Overview of the calculated density of states near the Fermi level and mean nearest-neighbour distance of crystals of space group P3m1 that contain nitrogen

For 17 crystals of space group P3m1 that contain nitrogen, the density of states near the Fermi level and mean nearest-neighbour distance were calculated with r2SCAN using the unnamed code, and the results are given in the table.

```
crystal    DOS within 0.2 eV of the Fermi level (states/eV per atom)  mean nearest-neighbour distance (Å)
NbMoN                                                            0.6                                2.131
TaMoN                                                            0.6                                2.140
Zr2Ta2CN                                                         0.6                                2.221
Nb2MoCN2                                                         0.5                                2.158
TiNb4CN4                                                         0.5                                2.204
ZrNb2CN2                                                         0.4                                2.228
Zr2VCN2                                                          0.4                                2.198
HfWCN                                                            0.4                                2.213
NbMo2CN2                                                         0.3                                2.178
TaNbN2                                                           0.2                                1.971
ZrNbCN                                                           0.2                                2.245
In2AsN                                                           0.2                                2.297
Nb2WCN2                                                          0.1                                2.197
Ga2InAs2N                                                        0.1                                2.296
MgGeBiN                                                          0.1                                2.151
Al3PN2                                                           0.1                                1.965
B4PN3                                                            0.0                                1.610
```

The mean nearest-neighbour distance is largest for In2AsN (2.297 Å) and smallest for B4PN3 (1.610 Å). Within this set, the mean nearest-neighbour distance cannot be inferred from the density of states near the Fermi level, as no clear trend connects the two.